For 9 crystals of space group P6_3/mmc, the density and volume per atom given below were obtained from r2SCAN+rVV10 calculations carried out in the unnamed code. No calculation is needed for the mean atomic mass, which follows from the composition given by the formula.

| crystal | mean atomic mass (u) | density (g/cm³) | volume per atom (Å³) |
|---|---|---|---|
| NaH | 12.0 | 1.2 | 16.2 |
| BP | 20.9 | 2.0 | 17.6 |
| InAlSb2 | 96.3 | 6.1 | 26.1 |
| GaAs | 72.3 | 5.4 | 22.3 |
| InSe | 96.9 | 5.4 | 29.6 |
| GaSe | 74.3 | 5.0 | 24.6 |
| WS2 | 82.7 | 7.6 | 18.1 |
| SrO | 51.8 | 4.3 | 20.1 |
| PtSe2 | 117.7 | 9.3 | 21.0 |

Among these crystals, PtSe2 has the highest density (9.3 g/cm³) and NaH the lowest density (1.2 g/cm³). Mean atomic mass and density are positively correlated in this set: crystals whose mean atomic mass is higher mostly have a higher density. InSe and WS2 run counter to this tendency. With 96.9 u, InSe has a higher mean atomic mass than WS2 with 82.7 u, but a lower density: 5.4 g/cm³ compared with 7.6 g/cm³. That InSe is less dense than WS2 while having heavier atoms is explained by the greater room its atoms occupy, with a volume per atom of 29.6 Å³ against 18.1 Å³. Density is mean atomic mass divided by volume per atom, so this is the whole explanation. Separating the 3 crystals that contain selenium from the others gives mean densities of 6.6 g/cm³ and 4.4 g/cm³, respectively.